**Minimum direct gaps for crystals that contain fluorine**

For 17 crystals that contain fluorine I ran LDA calculations in VASP 6.6.1. The table gives the resulting minimum direct gaps. Structural relaxation was done separately, with r2SCAN. I took the mean atomic mass from the formula, not from the calculations.

```
crystal	structure	minimum direct gap (eV)	mean atomic mass (u)
SrZnF4	Cmc2_1	4.46	38.17
K2NaAlF6	Fm-3m	6.95	24.22
Rb2NaAlF6	Fm-3m	6.90	33.49
SrF2	fluorite	6.66	41.87
BaZnF4	Cmc2_1	4.46	46.45
Sr2CdSe2F2	P-4m2	1.68	69.08
ZnIn2F4	I4/mmm	2.56	53.00
RbAsF6	R-3	5.52	34.30
NaMgF3	Pnma	6.80	20.86
CaZnF4	I4_1/a	5.10	30.24
Cs2NaAlF6	Fm-3m	6.79	42.98
ZnPbF4	Cmc2_1	4.70	58.10
YOF	P4/nmm	5.05	41.30
SnPbF4	C222_1	3.07	66.98
Cs3AlF6	Fm-3m	6.19	53.97
RbPF6	R-3	7.26	28.80
K3SiF7	P4/mbm	6.03	25.31
```

The mean atomic mass and the minimum direct gap tend to move in opposite directions here. Compare Cs3AlF6 and SrZnF4. The mean atomic mass of Cs3AlF6 is higher (53.97 u against 38.17 u), but its minimum direct gap, 6.19 eV, is larger than that of SrZnF4, 4.46 eV. Compare ZnIn2F4 and Cs3AlF6: mean atomic mass 53.00 u and 53.97 u, nearly equal. Minimum direct gap 2.56 eV and 6.19 eV, clearly apart. Replacing one element by the next in its group lowers the minimum direct gap each time: K2NaAlF6 6.95 eV, Rb2NaAlF6 6.90 eV, Cs2NaAlF6 6.79 eV.